### Change in volume per atom and distance to the site's neighbours of point defects in crystals that contain arsenic

Listed below are the change in volume per atom and distance to the site's neighbours of 10 point defects in crystals that contain arsenic. All values were obtained from PBE calculations in VASP.

```
crystal,crystal structure,defect,change in volume (%),mean distance to neighbours (Å)
AlGa2As3,P3m1,"Te-doped, cell of 24 atoms",3.56,2.7288
In4As3P,P-42m,"Sn-doped, +1.6% biaxial strain in the (001) plane, cell of 32 atoms",1.53,2.8026
GaInAsP,Pmm2,"Pb-doped, −1% biaxial strain in the (001) plane, cell of 32 atoms",1.19,2.7325
LiAg2AsO4,I-42m,"Cd-doped, cell of 32 atoms",0.85,2.3181
Ga4Sb3As,R3m,6.25% Si,0.41,2.6549
Al5AsP4,R3m,6.67% Ge,0.32,2.4452
CsY2AsC,P4mm,"12.5% Ca, +1% biaxial strain in the (001) plane",0.01,2.5930
GaInAsN,P3m1,11.1% S,-0.19,2.5364
Ga2AsN,P3m1,12.5% Ge,-0.43,2.4131
NiAsSe,P2_13,"N-doped, cell of 24 atoms",-3.40,2.1862
```

With some exceptions, the crystals with a larger distance to the site's neighbours are also those with a larger change in volume per atom. An exception is CsY2AsC with 12.5% Ca: its distance to the site's neighbours is larger than that of Cd-doped LiAg2AsO4 (2.5930 Å against 2.3181 Å), yet its change in volume per atom is smaller (0.01 % against 0.85 %). Among the listed crystals, the change in volume per atom is largest for Te-doped AlGa2As3 (3.56 %) and smallest for N-doped NiAsSe (-3.40 %).